For 11 crystals that contain nitrogen, density of states near the Fermi level and mean nearest-neighbour distance were computed using PBEsol in VASP 6.6.1, and the results are collected below.

```
crystal            DOS within 0.2 eV of the Fermi level (states/eV per atom)  mean nearest-neighbour distance (Å)
AlGa3SbN3 (Pmm2)                                                        0.21                                 2.03
InB3AsN3 (P3m1)                                                         0.15                                 1.66
Zr4HfN5 (R-3m)                                                          0.32                                 2.26
HfAl2CN2 (I4/mmm)                                                       0.03                                 1.99
Ti2VN3 (I4/mmm)                                                         0.55                                 2.05
Ga5Sb4N (Imm2)                                                          0.10                                 2.38
NbMoCN (C2)                                                             0.17                                 2.17
ZrTaVN3 (P-6)                                                           0.39                                 2.10
ZrTiTaN3 (P3m1)                                                         0.40                                 2.17
Zr2GaInN4 (Cmmm)                                                        0.25                                 2.24
Zr2HfV2N5 (R-3m)                                                        0.50                                 2.16
```

Within this set, the mean nearest-neighbour distance cannot be read off from the density of states near the Fermi level. Of all entries, Ti2VN3 has the highest density of states near the Fermi level (0.55 states/eV per atom) and HfAl2CN2 the lowest (0.03 states/eV per atom). The 3 crystals that contain vanadium have a mean density of states near the Fermi level of 0.48 states/eV per atom. The others average 0.20 states/eV per atom.